The table below gives the density and volume per atom of 8 crystals of space group P3m1, which I calculated with PBE+D3(BJ) in VASP. The mean atomic mass is not a calculated result but follows directly from the formula.

| crystal | density (g/cm³) | mean atomic mass (u) | volume per atom (Å³) |
|---|---|---|---|
| Hf4Te3Se4S | 7.73 | 120 | 25.9 |
| TaNbSe3S | 7.41 | 90 | 20.3 |
| W2Sn2SeS7 | 6.32 | 76 | 19.9 |
| PbI2 | 6.09 | 154 | 41.9 |
| In2Te3 | 5.57 | 122 | 36.5 |
| ZrSnTeS3 | 4.98 | 72 | 24.1 |
| CdH2O2 | 4.58 | 29 | 10.6 |
| YB3As2N6 | 4.20 | 30 | 11.7 |

On the whole, the volume per atom rises with the mean atomic mass, though not for every pair. The tendency does not hold for TaNbSe3S and ZrSnTeS3. Although TaNbSe3S has the higher mean atomic mass, 90 u compared with 72 u, its volume per atom of 20.3 Å³ is smaller than the 24.1 Å³ of ZrSnTeS3. Of all entries, PbI2 shows the largest volume per atom (41.9 Å³) and CdH2O2 the smallest (10.6 Å³).

Whether all of these crystals can be made is not something these calculations show. Some of them exist only on paper.